### Data brief: elastic constant C11 and mean nearest-neighbour distance of crystals that contain sulfur

This brief records the elastic constant C11 and mean nearest-neighbour distance calculated for 8 crystals that contain sulfur. All values came from revPBE+D3(BJ) calculations run in CP2K 2026.2.

```
crystal            C11 (GPa)  mean nearest-neighbour distance (Å)
As2Te2S (R3m)          26.56                                 2.72
CdS (zinc blende)      69.03                                 2.53
Cd2HgSe2S (I-4m2)      75.65                                 2.60
Cd2SeS (P-4m2)         77.36                                 2.57
Cd3Hg2SeS4 (R3m)       79.14                                 2.55
Zn2Hg2SeS3 (P3m1)      79.90                                 2.41
Zn2Cd3SeS4 (R3m)       88.14                                 2.44
Zn2SeS (P-4m2)        120.49                                 2.36
```

The elastic constant C11 was highest for Zn2SeS, with 120.49 GPa, and lowest for As2Te2S, with 26.56 GPa. The mean nearest-neighbour distance mostly fell as the elastic constant C11 rose across the table.

An exception appeared between Cd2SeS and CdS. The elastic constant C11 was 77.36 GPa for Cd2SeS and 69.03 GPa for CdS, but the mean nearest-neighbour distance was 2.57 Å and 2.53 Å, so the mean nearest-neighbour distance of Cd2SeS was larger. The mean elastic constant C11 was 96.18 GPa for the 3 crystals that contain zinc and 65.55 GPa for all other entries. Calculations of this kind left open whether all these crystals can be made. Several of them are known only as computed structures.